**The work function and mean nearest-neighbour distance of films that contain titanium**

This table lists the work function and mean nearest-neighbour distance of 19 films that contain titanium. All values were calculated with PBEsol in VASP 6.6.1.

| crystal | crystal structure | film | work function (eV) | mean nearest-neighbour distance (Å) |
|---|---|---|---|---|
| TiIrO4(100) | Cmmm | 9.6 Å | 5.990 | 1.93 |
| TiNiSi4(101) | P4/mmm | 12.6 Å | 4.982 | 2.36 |
| Ti3TaAl6Ni2(100) | P2/m | 6.7 Å | 4.777 | 2.54 |
| TiMoP2(010) | Imm2 | 9.8 Å | 4.663 | 2.41 |
| TiNiSi2(100) | Pmmn | 7.7 Å | 4.643 | 2.33 |
| Hf3Ti2Ta4(100) | – | 7 Å, Ta at the surface | 4.560 | 2.82 |
| Ti2Ni2SiGe(100) | Pmn2_1 | 3.7 Å | 4.469 | 2.36 |
| TiAl2Cu(100) | Pmn2_1 | 6.2 Å | 4.452 | 2.56 |
| TiZn(110) | CsCl type | 4.4 Å | 4.411 | 2.59 |
| TiTaSi3Ge(100) | C2 | 8.4 Å | 4.400 | 2.56 |
| TiCu(001) | P4/nmm | 5.8 Å | 4.241 | 2.55 |
| TiCo2MoSi2(010) | Pmc2_1 | 20.6 Å | 4.074 | 2.34 |
| TiTaC2(11-20) | R-3m | 9.3 Å | 4.072 | 2.12 |
| TiRh(11-20) | WC type | 5.7 Å | 4.019 | 2.58 |
| TiSi2(100) | Fddd | 7.1 Å | 3.983 | 2.45 |
| Ti2TaSi3(100) | – | 11 Å, Ta at the surface | 3.981 | 2.62 |
| Ti2Al3Si(001) | – | 12 Å, Si at the surface | 3.975 | 2.72 |
| TiWO4(100) | I-4m2 | 7.8 Å | 3.945 | 1.89 |
| Ti2In3N5(110) | – | 8 Å, Ti at the surface | 3.447 | 2.11 |

Start with the extremes. Hf3Ti2Ta4(100) has the largest mean nearest-neighbour distance in the table, at 2.82 Å. TiWO4(100) has the smallest, at 1.89 Å. Look at the mean nearest-neighbour distance and work function columns side by side. No clear trend appears in this set.